For this exercise, the degree of spin polarisation near the Fermi level, Fermi velocity and net spin moment per atom of 10 crystals of space group Pmmm were calculated with r2SCAN+rVV10, using VASP 6.6.1, and collected in the table below. All crystal structures had been relaxed beforehand with PBEsol. The column for mean atomic mass did not come from the calculations. It was worked out from the formula.

```
crystal,mean atomic mass (u),degree of spin polarisation (%),mean Fermi velocity (×10⁵ m/s),net moment per atom (μB)
Fe2CoPt,91.4,67.3,3.55,2.0
Fe2CoNi,57.3,66.3,3.59,1.9
Fe2PdPt,103.3,53.1,4.94,1.7
Fe2NiPt,91.4,50.1,4.80,1.7
Mn2AlCu,50.1,53.1,3.73,1.6
FeNi2Pt,92.1,58.1,3.34,1.2
AlFePtRh,95.2,72.8,3.33,1.0
CoNi2Pt,92.8,66.8,3.19,1.0
AlCo2Ni,50.9,56.0,2.73,0.9
AlCo2Pt,85.0,61.1,2.84,0.8
```

Of all entries, Fe2PdPt had the highest Fermi velocity (4.94 ×10⁵ m/s) and AlCo2Ni the lowest Fermi velocity (2.73 ×10⁵ m/s). As a rule, though not without exceptions, the crystals with the higher Fermi velocity were also those with the larger net spin moment per atom. Comparing Fe2PdPt with Fe2CoPt gave a counterexample. The Fermi velocity of Fe2PdPt, 4.94 ×10⁵ m/s, was higher than that of Fe2CoPt, 3.55 ×10⁵ m/s, whereas its net spin moment per atom, 1.7 μB, was smaller than the 2.0 μB found for Fe2CoPt. Averaged over the 5 crystals that contain cobalt, the Fermi velocity was 3.18 ×10⁵ m/s. The remaining crystals averaged 4.03 ×10⁵ m/s.